The table below lists the band gap, ionisation energy and electron affinity of 16 films that contain antimony, all of which were calculated with PBE in CP2K.

```
crystal,crystal structure,film,band gap (eV),ionisation energy (eV),electron affinity (eV)
Li3Zn2SbO6(010),C2/m,4.6 Å,2.1,5.535,3.5
Al4SbAs3(010),Cm,4.1 Å,1.8,5.614,3.8
Sb4Te5Se(010),Cm,4.2 Å,1.4,4.544,3.1
AlGaIn2Sb4(010),Cm,4.5 Å,1.1,4.963,3.8
PbSbBrO2(100),I4mm,5.9 Å,1.1,5.238,4.2
SrLiSbS3(010),P2_1/c,12.4 Å,1.0,4.865,3.9
Al3In2Sb5(11-20),R3m,9.0 Å,0.9,4.835,4.0
GaInSbAs(11-20),R3m,8.8 Å,0.8,4.737,3.9
Ga2In3Sb2As3(11-20),R3m,8.8 Å,0.8,4.779,4.0
Sb4Te3Se3(110),C2/m,14.0 Å,0.6,5.028,4.4
In2SbAs(110),–,"9 Å, As at the surface",0.6,4.599,4.0
AlGa2SbAs2(010),Imm2,18.8 Å,0.6,4.580,4.0
Ga5BiSb4(11-20),R3m,8.9 Å,0.4,4.399,4.0
In2B2SbP3(11-20),–,"7 Å, Sb at the surface",0.4,4.600,4.2
Zr2Rh2BiSb(11-20),R3m,4.5 Å,0.3,4.075,3.8
CoSbS(100),Pmn2_1,3.6 Å,0.2,4.720,4.5
```

- Crystals with a larger band gap tend to have a higher ionisation energy as well, although this is a general tendency and not a strict rule.
- Not all crystals fit this pattern, as the case of Sb4Te5Se(010) and Sb4Te3Se3(110) shows: the band gap of Sb4Te5Se(010) is larger (1.4 eV against 0.6 eV), while its ionisation energy is lower (4.544 eV against 5.028 eV).
- At 2.1 eV, the band gap of Li3Zn2SbO6(010) is the largest in the table, whereas CoSbS(100) has the smallest band gap, with 0.2 eV.